**Calculated mean nearest-neighbour distance, effective hole mass and effective electron mass for crystals of space group R-3m**

This entry holds the mean nearest-neighbour distance, effective hole mass and effective electron mass of 9 crystals of space group R-3m, as calculated with LDA in Quantum ESPRESSO.

| crystal | mean nearest-neighbour distance (Å) | hole mass (mₑ) | electron mass (mₑ) |
|---|---|---|---|
| Sr3P2O8 | 1.7467 | 1.834 | 0.5 |
| NaScO2 | 2.1721 | 0.964 | 1.0 |
| KLaS2 | 2.9337 | 0.715 | 0.6 |
| YInN2 | 2.3499 | 0.612 | 0.2 |
| NaInSe2 | 2.7897 | 0.572 | 0.3 |
| Y2ScInN4 | 2.3175 | 0.538 | 0.4 |
| HfGe5N8 | 1.9289 | 0.466 | 0.2 |
| KYSe2 | 2.9209 | 0.394 | 0.5 |
| GaP | 2.2683 | 0.220 | 0.3 |

KLaS2 has the largest mean nearest-neighbour distance here, at 2.9337 Å, and Sr3P2O8 the smallest, at 1.7467 Å. Across these crystals, the effective hole mass does not follow the mean nearest-neighbour distance in any obvious way.